**Crystals that contain antimony: maximum zone-centre phonon frequency without LO shift and minimum optical phonon frequency**

This brief covers 7 crystals that contain antimony. Their maximum zone-centre phonon frequency without LO shift and minimum optical phonon frequency were calculated with PET-OMAD-S, run in UPET 0.3.1. The mean atomic mass is not a calculated result but follows from the formula.

```
crystal            max. phonon at Γ, no LO shift (cm⁻¹)  min. optical phonon at Γ (cm⁻¹)  mean atomic mass (u)
AlB5Sb2N4 (Cm)                                     1332                            59.97                 31.72
Al5SbAs3P (Cm)                                      414                            62.17                 51.24
Al2In3SbN4 (Cm)                                     673                            65.88                 57.62
Sb4C3 (R-3m)                                        558                          -486.23                 74.72
WSb2Se6 (Aea2)                                      301                           -43.51                100.13
In5Sb2As3 (I-4m2)                                   208                            34.26                104.24
Sb4Te3Se3 (P-1)                                     179                            37.81                110.68
```

As a tendency, a higher maximum zone-centre phonon frequency without LO shift goes with a lower mean atomic mass. Al2In3SbN4 and Al5SbAs3P run against this: Al2In3SbN4 has the higher maximum zone-centre phonon frequency without LO shift (673 cm⁻¹ against 414 cm⁻¹), yet its mean atomic mass is higher, 57.62 u against 51.24 u. Values of maximum zone-centre phonon frequency without LO shift range from 179 cm⁻¹ for Sb4Te3Se3 to 1332 cm⁻¹ for AlB5Sb2N4. The mean maximum zone-centre phonon frequency without LO shift is 806 cm⁻¹ over the 3 crystals that contain aluminium and 312 cm⁻¹ over the remainder. In the table of phonon frequencies, a negative value stands for an imaginary frequency. Any such value means the structure is unstable as given.